# Change in volume per atom and distance to the site's neighbours in point defects in crystals that contain oxygen, calculated values

The table lists 12 point defects in crystals that contain oxygen. For each crystal it gives the change in volume per atom and distance to the site's neighbours. All values were calculated with CHGNet 0.3.0 in the chgnet package.

```
crystal	crystal structure	defect	change in volume (%)	mean distance to neighbours (Å)
Li4H3BrO3	P2_1/m	12.5% Co	-1.771	2.03
VO2	P4_2/mnm	25% W	7.217	1.96
ZrO2	P4_2/nmc	25% Ag	2.899	2.00
BeO	wurtzite	2.78% P	3.614	1.96
In2Cd3SnO8	Cm	Hg-doped, cell of 28 atoms	1.493	2.57
BiFeO3	R3c	Ni-doped, cell of 30 atoms	-0.468	2.10
Zr3N2O3	Cmc2_1	25% C	1.545	2.22
LaFe2BiO6	R3	Ni-doped, cell of 30 atoms	-0.844	2.07
BaTiO3	Amm2	Zr-doped, cell of 40 atoms	1.192	2.13
ScFeBi2O6	R3	Ti-doped, cell of 40 atoms	0.221	2.02
Li3NbO4	I-43m	S-doped, cell of 32 atoms	5.747	2.45
LiLa2FeO6	R-3	8.33% S	6.913	2.29
```

No clear link between the change in volume per atom and the distance to the site's neighbours appears in this table.